Crystals of two elements: bulk moduli

The bulk moduli below were calculated for 8 crystals of two elements with PBE+D3(BJ), using the unnamed code. Unlike the other columns, mean atomic mass is taken from the formula rather than calculated.

<table>
<tr><th>crystal</th><th>bulk modulus (GPa)</th><th>mean atomic mass (u)</th></tr>
<tr><td>AuZn (CsCl type)</td><td>136</td><td>131.18</td></tr>
<tr><td>PtAs2 (pyrite)</td><td>151</td><td>114.97</td></tr>
<tr><td>PdIn (CsCl type)</td><td>129</td><td>110.62</td></tr>
<tr><td>PtAl2 (fluorite)</td><td>140</td><td>83.01</td></tr>
<tr><td>CuZn (CsCl type)</td><td>134</td><td>64.46</td></tr>
<tr><td>RuAl (CsCl type)</td><td>219</td><td>64.03</td></tr>
<tr><td>CoAl (CsCl type)</td><td>194</td><td>42.96</td></tr>
<tr><td>AlCl3 (C2/m)</td><td>16</td><td>33.33</td></tr>
</table>

The bulk modulus is highest for RuAl, at 219 GPa, and lowest for AlCl3, at 16 GPa. Here mean atomic mass says little about bulk modulus. CuZn and RuAl have nearly the same mean atomic mass (64.46 u and 64.03 u) but clearly different bulk moduli (134 GPa and 219 GPa).